Density, mean nearest-neighbour distance and maximum zone-centre phonon frequency without LO shift of crystals of two elements: calculated values

I ran MACE-MPA-0 calculations in MACE for 10 crystals of two elements, and the table gives their density, mean nearest-neighbour distance and maximum zone-centre phonon frequency without LO shift.

| crystal | structure | density (g/cm³) | mean nearest-neighbour distance (Å) | max. phonon at Γ, no LO shift (cm⁻¹) |
|---|---|---|---|---|
| LuCd | CsCl type | 9.637 | 3.1802 | 84.4 |
| AlRu3 | Fm-3m | 9.845 | 2.6249 | 250.9 |
| W2C | CdI2 type | 16.638 | 2.1287 | 483.5 |
| TiTa | P4/mmm | 10.685 | 2.7863 | 115.6 |
| LiIn | Fd-3m | 4.974 | 2.9776 | 262.9 |
| OsAs2 | Pnnm | 10.954 | 2.4498 | 296.9 |
| Fe2Pb | P6_3/mmc | 10.984 | 2.6479 | 193.8 |
| NbAg3 | Cu3Au type | 9.344 | 2.9689 | 146.0 |
| LaGa6 | Pm-3m | 4.474 | 2.5850 | 374.4 |
| Ru2C3 | P6_3/mmc | 8.465 | 1.8844 | 828.8 |

Of the crystals in the table, Ru2C3 has the highest maximum zone-centre phonon frequency without LO shift, at 828.8 cm⁻¹, and LuCd has the lowest maximum zone-centre phonon frequency without LO shift, at 84.4 cm⁻¹. The mean nearest-neighbour distance and the maximum zone-centre phonon frequency without LO shift tend to move in opposite directions in this set. LiIn does not follow this: its mean nearest-neighbour distance is larger than that of TiTa (2.9776 Å against 2.7863 Å), yet its maximum zone-centre phonon frequency without LO shift is higher (262.9 cm⁻¹ against 115.6 cm⁻¹).